Crystals of space group P1 that contain nitrogen compared by volume per atom, band gap and lattice parameter b

Below are 7 crystals of space group P1 that contain nitrogen with their volume per atom, band gap and lattice parameter b, each calculated with r2SCAN using VASP.

```
crystal,volume per atom (Å³),band gap (eV),b (Å)
Al3Ga5P4N4,15.2,0.78,7.007
YAlIn2N4,14.7,1.36,5.968
Zn4PC4N7,14.2,2.97,6.711
Ta4Nb2C2N,13.7,0.00,5.371
Ta4Nb2CN2,13.5,0.00,5.333
Al3Ga2InN6,11.5,2.84,5.551
MgZnSiGeN4,11.0,3.48,5.363
```

Al3Ga5P4N4 has the largest volume per atom in the table (15.2 Å³), and MgZnSiGeN4 has the smallest (11.0 Å³). The lattice parameter b tends to be larger where the volume per atom is larger. One exception: YAlIn2N4 has a larger volume per atom than Zn4PC4N7 (14.7 Å³ against 14.2 Å³), while its lattice parameter b is smaller (5.968 Å against 6.711 Å).